## Computed volume per atom, band gap and density for crystals that contain selenium

The table below lists the volume per atom, band gap and density of 15 crystals that contain selenium, calculated with r2SCAN in GPAW 26.7.0.

```json
[
  {"crystal": "NaLiSe", "structure": "half-Heusler", "volume per atom (Å³)": 22.5, "band gap (eV)": 3.2, "density (g/cm³)": 2.68},
  {"crystal": "NbCu3Se2S2", "structure": "Cmm2", "volume per atom (Å³)": 21.8, "band gap (eV)": 1.6, "density (g/cm³)": 4.82},
  {"crystal": "Na3PSe4", "structure": "I-43m", "volume per atom (Å³)": 24.4, "band gap (eV)": 1.5, "density (g/cm³)": 3.53},
  {"crystal": "Zn4Te2SeS", "structure": "P-42m", "volume per atom (Å³)": 24.5, "band gap (eV)": 1.5, "density (g/cm³)": 5.33},
  {"crystal": "MgZnSe2", "structure": "R-3m", "volume per atom (Å³)": 19.7, "band gap (eV)": 0.9, "density (g/cm³)": 5.22},
  {"crystal": "Hg2GeSe4", "structure": "I-4", "volume per atom (Å³)": 27.2, "band gap (eV)": 0.8, "density (g/cm³)": 6.88},
  {"crystal": "Zn3HgTe2Se2", "structure": "Pmm2", "volume per atom (Å³)": 27.0, "band gap (eV)": 0.8, "density (g/cm³)": 6.22},
  {"crystal": "Mn2TeSe", "structure": "P4/mmm", "volume per atom (Å³)": 22.4, "band gap (eV)": 0.7, "density (g/cm³)": 5.87},
  {"crystal": "BeSe", "structure": "rock salt", "volume per atom (Å³)": 14.9, "band gap (eV)": 0.3, "density (g/cm³)": 4.91},
  {"crystal": "TiPbSe3", "structure": "P4mm", "volume per atom (Å³)": 28.5, "band gap (eV)": 0.1, "density (g/cm³)": 5.74},
  {"crystal": "PtPb3TeSe3", "structure": "P4/mmm", "volume per atom (Å³)": 27.2, "band gap (eV)": 0.0, "density (g/cm³)": 9.03},
  {"crystal": "Sn6Te2SeS3", "structure": "C2/m", "volume per atom (Å³)": 27.5, "band gap (eV)": 0.0, "density (g/cm³)": 5.74},
  {"crystal": "CsCu4Se3", "structure": "P4/mmm", "volume per atom (Å³)": 21.3, "band gap (eV)": 0.0, "density (g/cm³)": 6.09},
  {"crystal": "Cd3SeO2", "structure": "P-3m1", "volume per atom (Å³)": 16.0, "band gap (eV)": 0.0, "density (g/cm³)": 7.75},
  {"crystal": "GaInTeSe", "structure": "P2/m", "volume per atom (Å³)": 25.6, "band gap (eV)": 0.0, "density (g/cm³)": 6.34}
]
```

For most pairs of crystals, the one with the higher density has the smaller band gap. The trend does not hold for Hg2GeSe4 and Sn6Te2SeS3. Although the density of Hg2GeSe4 is higher, at 6.88 g/cm³ compared with 5.74 g/cm³, its band gap is larger: 0.8 eV against 0.0 eV. The band gap of NbCu3Se2S2 is 1.6 eV and that of BeSe is 0.3 eV, a clear difference, even though their density is nearly equal at 4.82 g/cm³ and 4.91 g/cm³.